Results for crystals of two elements: density of states near the Fermi level and Fermi velocity

For this table we calculated the density of states near the Fermi level and Fermi velocity of 12 crystals of two elements, using rev-vdW-DF2 as implemented in VASP. Before these calculations, the crystal structures had been relaxed with PBEsol. Mean atomic masses are taken from the formulas and are not part of the calculated output.

```json
[
  {"crystal": "Sc3Sn", "structure": "Cu3Au type", "mean atomic mass (u)": 63, "DOS within 0.2 eV of the Fermi level (states/eV per atom)": 1.946, "mean Fermi velocity (×10⁵ m/s)": 1.94},
  {"crystal": "NiAg", "structure": "P4/mmm", "mean atomic mass (u)": 83, "DOS within 0.2 eV of the Fermi level (states/eV per atom)": 1.200, "mean Fermi velocity (×10⁵ m/s)": 2.88},
  {"crystal": "NiPt", "structure": "P4/mmm", "mean atomic mass (u)": 127, "DOS within 0.2 eV of the Fermi level (states/eV per atom)": 1.565, "mean Fermi velocity (×10⁵ m/s)": 3.18},
  {"crystal": "CrB", "structure": "Cmcm", "mean atomic mass (u)": 31, "DOS within 0.2 eV of the Fermi level (states/eV per atom)": 0.670, "mean Fermi velocity (×10⁵ m/s)": 3.37},
  {"crystal": "Ti2O", "structure": "CdI2 type", "mean atomic mass (u)": 37, "DOS within 0.2 eV of the Fermi level (states/eV per atom)": 0.366, "mean Fermi velocity (×10⁵ m/s)": 3.66},
  {"crystal": "TiNb", "structure": "Cmmm", "mean atomic mass (u)": 70, "DOS within 0.2 eV of the Fermi level (states/eV per atom)": 1.665, "mean Fermi velocity (×10⁵ m/s)": 3.68},
  {"crystal": "VIr3", "structure": "Cu3Au type", "mean atomic mass (u)": 157, "DOS within 0.2 eV of the Fermi level (states/eV per atom)": 0.566, "mean Fermi velocity (×10⁵ m/s)": 4.65},
  {"crystal": "Hf2Au", "structure": "I4/mmm", "mean atomic mass (u)": 185, "DOS within 0.2 eV of the Fermi level (states/eV per atom)": 0.365, "mean Fermi velocity (×10⁵ m/s)": 4.91},
  {"crystal": "MoP", "structure": "WC type", "mean atomic mass (u)": 63, "DOS within 0.2 eV of the Fermi level (states/eV per atom)": 0.383, "mean Fermi velocity (×10⁵ m/s)": 6.28},
  {"crystal": "WN", "structure": "WC type", "mean atomic mass (u)": 99, "DOS within 0.2 eV of the Fermi level (states/eV per atom)": 0.500, "mean Fermi velocity (×10⁵ m/s)": 7.18},
  {"crystal": "LaC2", "structure": "I4/mmm", "mean atomic mass (u)": 54, "DOS within 0.2 eV of the Fermi level (states/eV per atom)": 0.338, "mean Fermi velocity (×10⁵ m/s)": 7.27},
  {"crystal": "GaSb", "structure": "P4/mmm", "mean atomic mass (u)": 96, "DOS within 0.2 eV of the Fermi level (states/eV per atom)": 0.457, "mean Fermi velocity (×10⁵ m/s)": 10.84}
]
```

Looking at Fermi velocity and density of states near the Fermi level side by side, most crystals with a higher Fermi velocity show a lower density of states near the Fermi level. An example that goes the other way: the Fermi velocity of WN (7.18 ×10⁵ m/s) is higher than that of Ti2O (3.66 ×10⁵ m/s), and still WN has a higher density of states near the Fermi level, 0.500 states/eV per atom compared with 0.366 states/eV per atom. Among the crystals in the table, GaSb has the highest Fermi velocity at 10.84 ×10⁵ m/s, and Sc3Sn has the lowest at 1.94 ×10⁵ m/s.